## How crystals that contain indium compare in band gaps

Calculations with HSE03 in the unnamed code supply the band gaps of 9 crystals that contain indium, which the following table sets side by side. The structures come from an earlier relaxation with PBE+D3(BJ). Unlike the other columns, the mean atomic mass needs no calculation beyond the formula itself.

| crystal | mean atomic mass (u) | band gap (eV) |
|---|---|---|
| GaInTe2 (P6_3mc) | 109.94 | 0.5 |
| In3SbTe3Se3 (Pm) | 108.59 | 0.0 |
| InSb3Te2Se3S (Cm) | 100.43 | 0.3 |
| In4TeSeS2 (P3m1) | 91.25 | 0.7 |
| InCuBr4 (P2/m) | 83.00 | 1.5 |
| In2SeS2 (P-3m1) | 74.55 | 0.0 |
| InS (C2/m) | 73.44 | 1.3 |
| GaInS2 (P-6m2) | 62.17 | 1.7 |
| InCuCl4 (P2/m) | 53.36 | 1.9 |

Sort the crystals by band gap, and their mean atomic masses mostly run the other way. With a band gap of 0.5 eV, GaInTe2 outranks In2SeS2 at 0.0 eV. Its mean atomic mass, however, comes out higher: 109.94 u for GaInTe2 against 74.55 u for In2SeS2.